**Calculated maximum zone-centre phonon frequency without LO shift, shear modulus and transverse speed of sound of crystals that contain boron**

This section reports maximum zone-centre phonon frequency without LO shift, shear modulus and transverse speed of sound of 20 crystals that contain boron, computed with MACE-MPA-0 in MACE 0.3.16. Unlike the other columns, the mean atomic mass is obtained from the formula and not computed.

\begin{tabular}{lrrrr}
\hline
crystal & max. phonon at Γ, no LO shift (cm⁻¹) & shear modulus (GPa) & transverse speed of sound (km/s) & mean atomic mass (u) \\
\hline
In4B2Sb3As3 (C2) & 396.4 & 18.9 & 1.824 & 89.25 \\
Ga2InB2Sb5 (R3m) & 471.6 & 22.4 & 1.997 & 88.47 \\
In4BAsP4 (Imm2) & 423.9 & 23.1 & 2.224 & 66.89 \\
Al2GaB3Sb6 (P3m1) & 472.1 & 27.0 & 2.283 & 73.89 \\
In5BN6 (R3) & 611.1 & 52.5 & 2.791 & 55.75 \\
Hf5B4N (R-3m) & 496.1 & 97.4 & 2.916 & 94.97 \\
GaB3SbAs3 (Pmm2) & 468.8 & 47.0 & 2.942 & 56.08 \\
BaSrLi8B4O12 (Cmmm) & 1262.6 & 29.8 & 3.230 & 19.83 \\
AgBO2 (I-42d) & 938.5 & 75.4 & 3.391 & 37.67 \\
CoNiB (Fmmm) & 510.8 & 107.8 & 3.628 & 42.81 \\
FeNiW4B4 (C2/m) & 625.0 & 191.8 & 3.673 & 89.31 \\
FeCoB (Pbcm) & 534.8 & 146.1 & 4.294 & 41.86 \\
MnFe2CoB2 (Fmm2) & 521.1 & 147.0 & 4.346 & 41.20 \\
PrB6 (Pm-3m) & 1245.3 & 89.0 & 4.346 & 29.40 \\
Fe3CoB4 (Imm2) & 771.6 & 166.9 & 4.813 & 33.71 \\
TiB (rock salt) & 479.2 & 100.0 & 4.833 & 29.34 \\
YBO3 (cubic perovskite) & 606.3 & 146.8 & 5.069 & 29.54 \\
Al2GaBN4 (Pmm2) & 953.5 & 116.4 & 5.311 & 23.82 \\
MnB2 (P6/mmm) & 868.5 & 169.8 & 5.350 & 25.52 \\
Cr4BC (I422) & 633.0 & 208.6 & 5.403 & 38.47 \\
\hline
\end{tabular}

There is a tendency for the transverse speed of sound to be higher in crystals whose shear modulus is higher, with some exceptions. A counterexample is FeNiW4B4 against Al2GaBN4: its shear modulus is higher (191.8 GPa against 116.4 GPa), but its transverse speed of sound of 3.673 km/s is lower than the 5.311 km/s of Al2GaBN4.